This entry gives ionisation energy, electron affinity and band gap for 15 sheets that contain sulfur. The values come from vdW-DF-cx calculations in SIESTA 5.4.2. Relaxation of the structures was done earlier, with PBE+D3(BJ).

```
crystal                   form  ionisation energy (eV)  electron affinity (eV)  band gap (eV)
Sn2SeS3               3 layers                   6.413                     5.3            1.2
MoTeS                 2 layers                   5.836                     5.0            0.8
HfS2                  3 layers                   6.251                     5.2            1.0
InS        parallel, S over In                   5.975                     4.6            1.4
MoSeS                 2 layers                   4.682                     3.8            0.9
In2SeS            single layer                   6.106                     4.3            1.8
ZrHf3S8               2 layers                   6.278                     5.3            1.0
ZrHfS4                2 layers                   6.282                     5.3            0.9
Ga3SeS2               2 layers                   5.688                     3.8            1.9
WMoS4             single layer                   5.991                     4.2            1.8
Hf2TiSnS8         single layer                   6.398                     5.8            0.6
W2MoS6            single layer                   5.969                     4.1            1.9
SnS2                  5 layers                   6.618                     5.4            1.3
WS2               single layer                   5.798                     3.8            2.0
Ti2Sn3S10             2 layers                   6.419                     5.7            0.7
```

A larger band gap mostly goes with a smaller electron affinity in this table. InS goes against this: its band gap is larger than that of MoSeS (1.4 eV against 0.9 eV), yet its electron affinity is larger (4.6 eV against 3.8 eV). Split the table by whether the crystals contain tungsten. The 3 that do have a mean band gap of 1.9 eV. The others average 1.1 eV.